We begin with a table of 9 point defects in crystals that contain calcium. It shows the density of states near the Fermi level and substitution energy of each crystal, calculated in SIESTA 5.4.2 with PBEsol.

| crystal | crystal structure | defect | DOS within 0.4 eV of the Fermi level (states/eV per atom) | substitution energy (eV) |
|---|---|---|---|---|
| CaMgNi4 | F-43m | Cu-doped, cell of 24 atoms | 0.874 | 0.06 |
| CaTaFe4 | F-43m | Sc-doped, cell of 24 atoms | 0.793 | -0.59 |
| CaLi2 | cubic Laves | Ba-doped, cell of 24 atoms | 0.774 | 0.14 |
| CaNi4Si2Pb | P-6m2 | Pt-doped, cell of 32 atoms | 0.582 | -0.49 |
| SrCaZr2Al8 | R3m | Ti-doped, cell of 48 atoms | 0.485 | 0.84 |
| CaSi | Cmcm | Sc-doped, cell of 32 atoms | 0.459 | -0.01 |
| CaGaAgSb2 | P3m1 | In-doped, cell of 30 atoms | 0.285 | 2.12 |
| CaBe2Ge2 | P4/nmm | In-doped, cell of 30 atoms | 0.176 | 1.25 |
| Ca2SnPCl3 | P4/mmm | Si-doped, cell of 28 atoms | 0.099 | 1.59 |

In most cases, a crystal whose substitution energy is higher has a density of states near the Fermi level that is lower. Not every crystal fits this picture. For Cu-doped CaMgNi4 the substitution energy is 0.06 eV, which is higher than the -0.49 eV of Pt-doped CaNi4Si2Pb, but for Pt-doped CaNi4Si2Pb the density of states near the Fermi level is 0.582 states/eV per atom, and that of Cu-doped CaMgNi4, 0.874 states/eV per atom, is higher. Of the crystals in the table, In-doped CaGaAgSb2 has the highest substitution energy, 2.12 eV, and Sc-doped CaTaFe4 has the lowest, -0.59 eV.

In what follows, the defects carry no charge. Their energies assume that atoms are exchanged with the pure elements.